**Aluminium vacancies and their calculated outward shift of the neighbours, density of states near the Fermi level, maximum shift of a host atom and defect formation energy**

We have now completed PBE calculations in the unnamed code for 10 aluminium vacancies, and the table below gives the resulting outward shift of the neighbours, density of states near the Fermi level, maximum shift of a host atom and defect formation energy for each of them.

```
crystal   crystal structure                                                      defect  mean outward shift of neighbours (Å)  DOS within 0.4 eV of the Fermi level (states/eV per atom)  max. shift of a host atom (Å)  defect formation energy (eV)
Al2CoNi              P4/mmm                                Al vacancy, cell of 31 atoms                                 −0.02                                                       0.53                            0.1                           2.8
Al6CoIr5               Cmmm  Al vacancy (next to 6 Al, 1 Co and 7 Ir), cell of 35 atoms                                 −0.02                                                       0.21                            0.1                           2.2
Al4Ni3                 C2/m                  Al vacancy (site 1 of 2), cell of 34 atoms                                 −0.07                                                       0.52                            0.2                           2.4
Al5Mo                  R-3c       Al vacancy (next to 10 Al and 2 Mo), cell of 35 atoms                                 −0.07                                                       0.22                            0.3                           0.8
Al3NiCu2               P2/m                  Al vacancy (site 4 of 4), cell of 23 atoms                                 −0.04                                                       0.27                            0.2                           1.2
TiNbAl6                Cmmm                  Al vacancy (site 2 of 3), cell of 47 atoms                                 −0.05                                                       0.42                            0.2                           2.6
AlBSb2                  R3m                                Al vacancy, cell of 27 atoms                                 −0.33                                                       0.20                            0.4                           0.7
AlNi                   R-3m                                Al vacancy, cell of 31 atoms                                 −0.03                                                       0.56                            0.1                           1.1
Y2AlSi2                Immm                                Al vacancy, cell of 34 atoms                                 −0.05                                                       0.51                            0.1                           2.0
AlCu                   R-3m                                Al vacancy, cell of 31 atoms                                 −0.02                                                       0.35                            0.1                           0.9
```

As the maximum shift of a host atom becomes larger, the outward shift of the neighbours generally becomes smaller, though a few crystals may depart from this pattern. This tendency does not hold everywhere. The Al vacancy in Al3NiCu2 has a larger maximum shift of a host atom than the Al vacancy in Y2AlSi2 (0.2 Å against 0.1 Å), yet its outward shift of the neighbours of −0.04 Å is larger than the −0.05 Å of the Al vacancy in Y2AlSi2. The defect energies are for neutral defects, taking the pure elements as the reservoir for the atoms that are added or removed.